# Gallium-doped crystals and their computed change in volume per atom and distance to the site's neighbours

The table below lists change in volume per atom and distance to the site's neighbours for 9 gallium-doped crystals, all calculated with GFN1-xTB in tblite.

| crystal | crystal structure | defect | change in volume (%) | mean distance to neighbours (Å) |
|---|---|---|---|---|
| SiGe7 | Amm2 | Ga-doped, cell of 32 atoms | 0.36 | 2.554 |
| Si2Sn | Cm | Ga-doped, cell of 36 atoms | −0.25 | 2.542 |
| Ge7Sn | Cm | Ga-doped, cell of 32 atoms | −0.46 | 2.527 |
| Si5Ge6Sn | P3m1 | Ga-doped, cell of 36 atoms | 0.53 | 2.520 |
| Si10GeSn5 | P2 | Ga-doped, cell of 32 atoms | 0.14 | 2.512 |
| SiGe3 | P3m1 | Ga-doped, cell of 32 atoms | 0.70 | 2.510 |
| AlP | wurtzite | Ga-doped, cell of 36 atoms | 0.13 | 2.471 |
| SiC | Amm2 | Ga-doped, +3% biaxial strain in the (001) plane, cell of 32 atoms | 0.97 | 2.160 |
| Si5SnC6 | P3m1 | Ga-doped, cell of 36 atoms | 0.99 | 2.068 |

The distance to the site's neighbours and the change in volume per atom tend to move in opposite directions: where the distance to the site's neighbours is larger, the change in volume per atom is mostly smaller. Look at Ga-doped Si5Ge6Sn and Ga-doped AlP to see that the rule is not strict: Ga-doped Si5Ge6Sn has a larger distance to the site's neighbours (2.520 Å against 2.471 Å), but a larger change in volume per atom (0.53 % against 0.13 %). Although Ga-doped Ge7Sn and Ga-doped Si10GeSn5 share nearly the same distance to the site's neighbours, 2.527 Å and 2.512 Å, their changes in volume per atom of −0.46 % and 0.14 % are clearly different.